# Crystals of three elements compared by Debye temperature and mean nearest-neighbour distance

None of the values in this table are measured. The Debye temperature and mean nearest-neighbour distance of these 9 crystals of three elements come from SevenNet-0 calculations carried out in SevenNet 0.13.0. The mean atomic mass follows from the formula of each crystal and was not calculated.

| crystal | structure | elastic Debye temperature (K) | mean atomic mass (u) | mean nearest-neighbour distance (Å) |
|---|---|---|---|---|
| YTaPt2 | Amm2 | 192 | 165.00 | 2.76 |
| TlPbBr3 | Pnma | 87 | 130.26 | 3.15 |
| Nb6GaPb | Pm-3 | 287 | 104.29 | 2.65 |
| NbMoN2 | Pmm2 | 558 | 54.22 | 2.21 |
| ScTaO4 | C2/m | 409 | 48.32 | 1.95 |
| BeFeNi2 | P4/mmm | 306 | 45.56 | 2.34 |
| Al5NiCu4 | C2/m | 330 | 44.78 | 2.44 |
| YSc2N3 | Immm | 664 | 36.81 | 2.27 |
| Na3InO2 | Pmmm | 303 | 35.96 | 2.29 |

The Debye temperature runs from 87 K for TlPbBr3 up to 664 K for YSc2N3. A larger mean nearest-neighbour distance usually goes with a lower Debye temperature in this table. This is a tendency, and it has exceptions. A counterexample is Al5NiCu4, which has a larger mean nearest-neighbour distance than Na3InO2 (2.44 Å against 2.29 Å) and still a Debye temperature that is higher (330 K against 303 K). The mean nearest-neighbour distance hardly differs between YSc2N3 (2.27 Å) and Na3InO2 (2.29 Å). The Debye temperature, on the other hand, does: 664 K against 303 K.